**Calculated mean nearest-neighbour distance and density of states near the Fermi level of crystals that contain gallium**

The table lists 8 crystals that contain gallium with their mean nearest-neighbour distance and density of states near the Fermi level. All values were calculated with optB88-vdW in VASP.

```json
[
  {"crystal": "GaIr", "structure": "R-3m", "mean nearest-neighbour distance (Å)": 2.6351, "DOS within 0.2 eV of the Fermi level (states/eV per atom)": 0.7},
  {"crystal": "Zr2GaSb3", "structure": "P-4m2", "mean nearest-neighbour distance (Å)": 2.9327, "DOS within 0.2 eV of the Fermi level (states/eV per atom)": 0.4},
  {"crystal": "Ga2SbN", "structure": "P3m1", "mean nearest-neighbour distance (Å)": 2.1746, "DOS within 0.2 eV of the Fermi level (states/eV per atom)": 0.4},
  {"crystal": "HfGaNi", "structure": "P-62m", "mean nearest-neighbour distance (Å)": 2.5673, "DOS within 0.2 eV of the Fermi level (states/eV per atom)": 0.3},
  {"crystal": "ScGaP2", "structure": "R-3m", "mean nearest-neighbour distance (Å)": 2.6157, "DOS within 0.2 eV of the Fermi level (states/eV per atom)": 0.3},
  {"crystal": "GaCu6Pb", "structure": "Pmm2", "mean nearest-neighbour distance (Å)": 2.5726, "DOS within 0.2 eV of the Fermi level (states/eV per atom)": 0.3},
  {"crystal": "Ga2AsN", "structure": "P3m1", "mean nearest-neighbour distance (Å)": 2.1158, "DOS within 0.2 eV of the Fermi level (states/eV per atom)": 0.1},
  {"crystal": "Ga2PN", "structure": "P3m1", "mean nearest-neighbour distance (Å)": 2.0868, "DOS within 0.2 eV of the Fermi level (states/eV per atom)": 0.1}
]
```

A larger mean nearest-neighbour distance tends to go with a higher density of states near the Fermi level. The rule does not hold for every pair. ScGaP2 and Ga2SbN go against this tendency. ScGaP2 has the larger mean nearest-neighbour distance of the two (2.6157 Å against 2.1746 Å). Yet its density of states near the Fermi level is lower (0.3 states/eV per atom against 0.4 states/eV per atom). The largest value of the mean nearest-neighbour distance is 2.9327 Å, for Zr2GaSb3. The smallest is 2.0868 Å, for Ga2PN.